## Crystals of two elements and their Fermi velocity and density of states near the Fermi level

The following table gathers calculated Fermi velocity and density of states near the Fermi level for 14 crystals of two elements. The calculations were performed in Quantum ESPRESSO 7.5 at the r2SCAN level. The crystal structures had previously been relaxed with PBE. The column giving the mean atomic mass is derived from the formula, not from the calculations.

```
crystal  structure  mean Fermi velocity (×10⁵ m/s)  DOS within 0.2 eV of the Fermi level (states/eV per atom)  mean atomic mass (u)
ScH2      fluorite                             6.1                                                      0.219                 15.66
FeSi2     fluorite                             4.0                                                      0.763                 37.34
Ti3Mn         Cmmm                             2.3                                                      1.365                 49.63
ZrSi          Cmmm                             4.7                                                      0.409                 59.65
ZnCu     CsCl type                            13.5                                                      0.239                 64.46
CoAg       WC type                             5.4                                                      0.509                 83.40
NbMo2         Fmmm                             8.1                                                      0.490                 94.94
HfN      rock salt                            10.9                                                      0.308                 96.25
HfSi          Cmmm                             5.1                                                      0.438                103.29
CsRb        P4/mmm                             5.0                                                      0.885                109.19
TaV           Cmmm                             4.1                                                      1.626                115.95
WMo2          Fmmm                             7.5                                                      0.518                125.25
LiAu2    CdI2 type                            12.4                                                      0.248                133.63
IrRu        P4/mmm                             7.0                                                      0.882                146.64
```

No crystal in the table exceeds TaV in density of states near the Fermi level (1.626 states/eV per atom), and none falls below ScH2 (0.219 states/eV per atom). The Fermi velocity and the density of states near the Fermi level broadly move in opposite directions: where the one is higher, the other is usually lower. The tendency does not hold for IrRu and ZrSi. Although the Fermi velocity of IrRu is higher (7.0 ×10⁵ m/s as against 4.7 ×10⁵ m/s), its density of states near the Fermi level of 0.882 states/eV per atom is higher than the 0.409 states/eV per atom of ZrSi. Another case of this kind concerns NbMo2 and ScH2. Although the Fermi velocity of NbMo2 is higher (8.1 ×10⁵ m/s, as opposed to 6.1 ×10⁵ m/s for ScH2), its density of states near the Fermi level is higher, namely 0.490 states/eV per atom against 0.219 states/eV per atom.